## Films with (100) faces that contain aluminium: work function, band gap and surface energy

The table lists the work function, band gap and surface energy of 10 films with (100) faces that contain aluminium, calculated with PBEsol in VASP.

| crystal | crystal structure | film | work function (eV) | band gap (eV) | surface energy (J/m²) |
|---|---|---|---|---|---|
| AlSb(100) | I-4m2 | 21.7 Å | 4.23 | 0.0 | 0.53 |
| Al2CoNi(100) | Pmma | 4.0 Å | 4.77 | 0.0 | 2.11 |
| Al2Ga(100) | C2/m | 21.1 Å | 4.13 | 0.0 | 0.77 |
| AlGa2As2N(100) | I-4m2 | 5.6 Å | 4.74 | 0.0 | 0.79 |
| Sc2AlIn2N5(100) | C2/m | 18.3 Å | 5.12 | 0.0 | 2.64 |
| TiAl3(100) | I4/mmm | 3.8 Å | 4.30 | 0.0 | 1.94 |
| Al4Co3Ni2Ru3(100) | P2/m | 18.2 Å | 4.82 | 0.0 | 2.36 |
| AlGaNi4Re2(100) | C2/m | 10.6 Å | 4.84 | 0.0 | 2.51 |
| Ti3Al2Ga(100) | C2/m | 4.2 Å | 4.14 | 0.0 | 2.30 |
| TaAl3(100) | I4/mmm | 3.8 Å | 4.34 | 0.0 | 2.20 |

The surface energy is highest for Sc2AlIn2N5(100) and lowest for AlSb(100). In most cases, the crystals with the larger work function also have the higher surface energy. The tendency does not hold for AlGa2As2N(100) and Ti3Al2Ga(100). Although AlGa2As2N(100) has a larger work function, 4.74 eV compared with 4.14 eV, its surface energy of 0.79 J/m² is lower than the 2.30 J/m² of Ti3Al2Ga(100). The mean surface energy is 2.33 J/m² among the 3 crystals that contain nickel and 1.60 J/m² among the others. Al2CoNi(100) and AlGa2As2N(100) match closely in work function (4.77 eV, 4.74 eV) but not in surface energy (2.11 J/m², 0.79 J/m²).